Here are 12 crystals of space group I-42m, with their bulk modulus and longitudinal speed of sound as calculated with PET-OMat-S+D3(BJ) using UPET 0.3.1.

```
crystal,bulk modulus (GPa),longitudinal speed of sound (km/s)
K2AlInTe4,21,2.847
TlAgHg2Te4,38,2.753
InAgHg2Te4,41,2.925
Li2CdSnS4,43,4.282
AlAgHg2Te4,43,3.038
MgCu2GeTe4,51,3.692
Cd4TeSeS2,51,3.630
Ga2CdPbAs4,55,3.814
Ga2CdSnAs4,60,4.132
Ga4Sb2AsP,60,4.543
Ga2CdGeAs4,61,4.331
Al4Sb2AsP,66,5.441
```

Where the bulk modulus is higher, the longitudinal speed of sound is mostly higher too. MgCu2GeTe4 and Li2CdSnS4 go against this tendency. MgCu2GeTe4 has the higher bulk modulus (51 GPa against 43 GPa), yet its longitudinal speed of sound is lower than that of Li2CdSnS4: 3.692 km/s compared with 4.282 km/s. In the series Ga2CdGeAs4 61 GPa, Ga2CdSnAs4 60 GPa, Ga2CdPbAs4 55 GPa, only one element changes, moving down its group, and the bulk modulus drops every time. Al4Sb2AsP tops the list for bulk modulus with 66 GPa, while K2AlInTe4 comes last with 21 GPa. Split the table in two. The 5 crystals that contain arsenic average 60 GPa in bulk modulus, the remainder 41 GPa.

A word of caution: calculations like these do not show that each crystal can be made, and some have never existed outside of paper.